Table of volume per atom and Fermi velocity for crystals of four elements

Calculated volume per atom and Fermi velocity of 11 crystals of four elements (PW91, GPAW).

```
crystal	structure	volume per atom (Å³)	mean Fermi velocity (×10⁵ m/s)
ZrSiGeC	R3m	18.82	5.00
NiPdPtRu	Pmmm	13.98	2.86
InCuAuSb	P3m1	21.41	9.64
TaSiGeC	R3m	17.04	5.40
InAuPdSb	P3m1	22.03	8.24
HfTaCN	P3m1	11.53	4.83
FeNiAuPt	Pmmm	14.42	2.68
ZrHfCN	P3m1	12.39	5.09
AgPdSnSb	P3m1	22.61	8.15
CuAuSnBi	P3m1	22.99	7.96
InAgAuSb	P3m1	23.73	9.11
```

InAgAuSb has the largest volume per atom (23.73 Å³), HfTaCN the smallest volume per atom (11.53 Å³). In most cases a crystal with a higher Fermi velocity also has a larger volume per atom. InCuAuSb is an exception: its Fermi velocity is higher than that of CuAuSnBi (9.64 ×10⁵ m/s against 7.96 ×10⁵ m/s), yet its volume per atom is smaller (21.41 Å³ against 22.99 Å³). HfTaCN and FeNiAuPt also depart from the tendency: the Fermi velocity of HfTaCN is higher (4.83 ×10⁵ m/s against 2.68 ×10⁵ m/s), but its volume per atom is smaller (11.53 Å³ against 14.42 Å³). Averaged over the 4 crystals that contain antimony, the volume per atom is 22.45 Å³. Over the others it is 15.88 Å³. Although ZrSiGeC and ZrHfCN have almost equal Fermi velocity (5.00 ×10⁵ m/s, 5.09 ×10⁵ m/s), the volume per atom is 18.82 Å³ for ZrSiGeC and 12.39 Å³ for ZrHfCN.